## Calculated volume per atom, band gap and density for crystals that contain oxygen

The numbers below are calculated, not measured. They give volume per atom, band gap and density for 14 crystals that contain oxygen, from PW91 runs in Quantum ESPRESSO.

| crystal | volume per atom (Å³) | band gap (eV) | density (g/cm³) |
|---|---|---|---|
| SiO2 (P6_222) | 13.967 | 5.641 | 2.4 |
| Mg2SiO4 (spinel) | 9.648 | 4.844 | 3.5 |
| SiO2 (P4_2/mnm) | 8.040 | 5.126 | 4.1 |
| SiO2 (fluorite) | 7.975 | 1.946 | 4.2 |
| ZnO (P4_2/mnm) | 12.831 | 0.791 | 5.3 |
| Y2O3 (P-3m1) | 13.691 | 4.181 | 5.5 |
| ZnO (zinc blende) | 12.311 | 0.698 | 5.5 |
| ZrGeO4 (Cmmm) | 11.445 | 1.327 | 5.5 |
| GeO2 (P4_2/mnm) | 9.733 | 1.252 | 5.9 |
| Ba2YNbO6 (Fm-3m) | 15.357 | 3.012 | 6.0 |
| GeSnO3 (cubic perovskite) | 13.284 | 1.728 | 6.0 |
| SrSnO3 (cubic perovskite) | 13.832 | 1.019 | 6.1 |
| SnO2 (P4_2/mnm) | 12.556 | 0.690 | 6.6 |
| SnO2 (P4_2/nmc) | 11.859 | 0.789 | 7.0 |

The band gap ranges from 0.690 eV for SnO2 (P4_2/mnm) to 5.641 eV for SiO2 (P6_222). There is a rough inverse trend. A larger band gap mostly comes with a lower density. It doesn't hold for every pair. Ba2YNbO6 has a band gap of 3.012 eV and ZnO (P4_2/mnm) one of 0.791 eV. Still, the density of Ba2YNbO6 (6.0 g/cm³) is higher than that of ZnO (P4_2/mnm) (5.3 g/cm³). There is a further exception in GeSnO3 and ZnO (zinc blende). GeSnO3 has the larger band gap (1.728 eV against 0.698 eV), but its density of 6.0 g/cm³ is higher than the 5.5 g/cm³ of ZnO (zinc blende). In SiO2 (P4_2/mnm) 5.126 eV, GeO2 1.252 eV, SnO2 (P4_2/mnm) 0.690 eV, one element is replaced by the next one down its group. Each step lowers the band gap.

With PW91, band gaps usually come out smaller than the measured values. PW91 tends to give slightly larger volumes than measured, so slightly lower densities.